# Table of minimum direct gap, electron affinity and ionisation energy for films with (010) faces

Using VASP, I obtained the minimum direct gap, electron affinity and ionisation energy of 8 films with (010) faces at the HSE06 level. These calculated values are listed in the table. All calculations start from structures that I relaxed previously with PBEsol.

```json
[
  {"crystal": "HfO2(010)", "crystal structure": "P2_1/c", "film": "10.3 Å", "minimum direct gap (eV)": 2.929, "electron affinity (eV)": 1.668, "ionisation energy (eV)": 4.60},
  {"crystal": "Al3InBi3As(010)", "crystal structure": "Cm", "film": "8.9 Å", "minimum direct gap (eV)": 1.410, "electron affinity (eV)": 3.725, "ionisation energy (eV)": 4.81},
  {"crystal": "AlIn2Sb2P(010)", "crystal structure": "Cm", "film": "8.8 Å", "minimum direct gap (eV)": 1.774, "electron affinity (eV)": 3.727, "ionisation energy (eV)": 5.35},
  {"crystal": "Mg2SeS(010)", "crystal structure": "Pmmn", "film": "5.3 Å", "minimum direct gap (eV)": 3.469, "electron affinity (eV)": 2.480, "ionisation energy (eV)": 5.87},
  {"crystal": "ScAl2InO6(010)", "crystal structure": "P2_1/c", "film": "5.1 Å", "minimum direct gap (eV)": 3.706, "electron affinity (eV)": 3.652, "ionisation energy (eV)": 7.36},
  {"crystal": "V2O5(010)", "crystal structure": "Pmmn", "film": "5.8 Å", "minimum direct gap (eV)": 3.292, "electron affinity (eV)": 4.729, "ionisation energy (eV)": 7.67},
  {"crystal": "Sr2BrCl3(010)", "crystal structure": "–", "film": "13 Å, Br at the surface", "minimum direct gap (eV)": 5.870, "electron affinity (eV)": 2.269, "ionisation energy (eV)": 8.03},
  {"crystal": "SiGeO4(010)", "crystal structure": "Cmmm", "film": "12.3 Å", "minimum direct gap (eV)": 4.013, "electron affinity (eV)": 5.030, "ionisation energy (eV)": 8.97}
]
```

The calculated minimum direct gap is smallest for Al3InBi3As(010), with 1.410 eV, and largest for Sr2BrCl3(010), with 5.870 eV. On the whole, the minimum direct gap rises with the ionisation energy: where the ionisation energy is higher, the minimum direct gap is mostly larger too. The trend breaks down for Al3InBi3As(010) relative to HfO2(010). Its ionisation energy is higher, at 4.81 eV against 4.60 eV, but its minimum direct gap is smaller, at 1.410 eV against 2.929 eV. Of the crystals in the table, 3 contain indium. Their minimum direct gap averages 2.297 eV, against 3.915 eV for all others.